### Table of distance to the site's neighbours, change in volume per atom and substitution energy: point defects in crystals that contain tellurium

The table lists the distance to the site's neighbours, change in volume per atom and substitution energy of 8 point defects in crystals that contain tellurium, calculated with rev-vdW-DF2 in VASP 6.6.1.

```
crystal	crystal structure	defect	mean distance to neighbours (Å)	change in volume (%)	substitution energy (eV)
SnBiSbTe4	R3m	Ge-doped, cell of 28 atoms	3.067	-2.2	0.42
Hf4TeSe7	P3m1	P-doped, cell of 36 atoms	2.543	-1.4	1.78
MoTeS	P6_3mc	N-doped, cell of 24 atoms	2.002	-0.9	1.78
WMo3Te6Se2	P3m1	Sb-doped, cell of 36 atoms	2.776	-0.6	1.14
Mo2TeSe3	P3m1	Fe-doped, cell of 24 atoms	2.551	-0.5	1.76
WSnTe4	P-6m2	In-doped, cell of 24 atoms	3.121	0.0	0.00
Ge2Sb4Te7Se	Pm	I-doped, cell of 28 atoms	3.186	1.2	0.02
GeSnTeS	R3m	Bi-doped, cell of 28 atoms	3.035	1.7	0.52
```

In most pairs of crystals, the one with the higher substitution energy has the smaller distance to the site's neighbours. Compare I-doped Ge2Sb4Te7Se and In-doped WSnTe4: the substitution energy is 0.02 eV against 0.00 eV, so higher for I-doped Ge2Sb4Te7Se, but the distance to the site's neighbours of I-doped Ge2Sb4Te7Se, 3.186 Å, is larger than the 3.121 Å of In-doped WSnTe4. N-doped MoTeS and Fe-doped Mo2TeSe3 almost match in substitution energy (1.78 eV against 1.76 eV). Their distances to the site's neighbours, 2.002 Å and 2.551 Å, do not. The defects are neutral, and their energies are for atoms exchanged with the pure elements.